**Table of maximum atomic spin moment and Fermi velocity for crystals that contain platinum**

Using VASP with LAK, maximum atomic spin moment and Fermi velocity were calculated for 19 crystals that contain platinum. The table gives the results. The crystal structures were relaxed beforehand with PBEsol. The mean atomic mass is not a calculated result. It follows directly from the formula.

```
crystal                mean atomic mass (u)  max. spin moment of an atom (μB)  mean Fermi velocity (×10⁵ m/s)
CoNiPtRu (Pmmm)                      103.44                              2.22                            5.66
Ni2Pt (I4/mmm)                       104.16                              0.88                            3.90
FePt (CsCl type)                     125.46                              3.34                            3.89
ZnNiPt2 (P4/mmm)                     128.56                              0.97                            5.21
FePt (P4/mmm)                        125.46                              3.28                            5.87
Fe2Pt (P-3m1)                        102.26                              3.09                            3.46
Ni2Pt (P-3m1)                        104.16                              0.92                            3.54
FePd2Pt (Pmmm)                       115.94                              3.42                            4.26
CoNiPdPt (Pmmm)                      104.78                              2.30                            3.61
Ni2PdPt (Cmmm)                       104.72                              0.99                            3.56
Co2PdPt (Pmmm)                       104.84                              2.20                            4.21
Fe2PdPt (C2/m)                       103.30                              3.17                            4.16
FeCoNiPt (Pmmm)                       92.14                              3.21                            5.08
FeCo2Pt (P-6m2)                       92.20                              2.96                            5.74
MnPtSn (half-Heusler)                122.91                              4.00                            7.25
Ni3Pt (Cmmm)                          92.79                              0.98                            4.36
FeNiPdPt (R3m)                       104.01                              3.18                            3.88
NiCu2Pt (R3m)                         95.22                              0.97                            5.14
AlFePtRh (Pmmm)                       95.20                              3.40                            3.51
```

Between Ni2Pt (I4/mmm) (0.88 μB) and MnPtSn (4.00 μB) lies the whole spread of maximum atomic spin moment in this table. Within this set, the mean atomic mass cannot be read off from the maximum atomic spin moment. The maximum atomic spin moment hardly separates ZnNiPt2 (0.97 μB) from Ni3Pt (0.98 μB), yet the mean atomic mass does: 128.56 u against 92.79 u.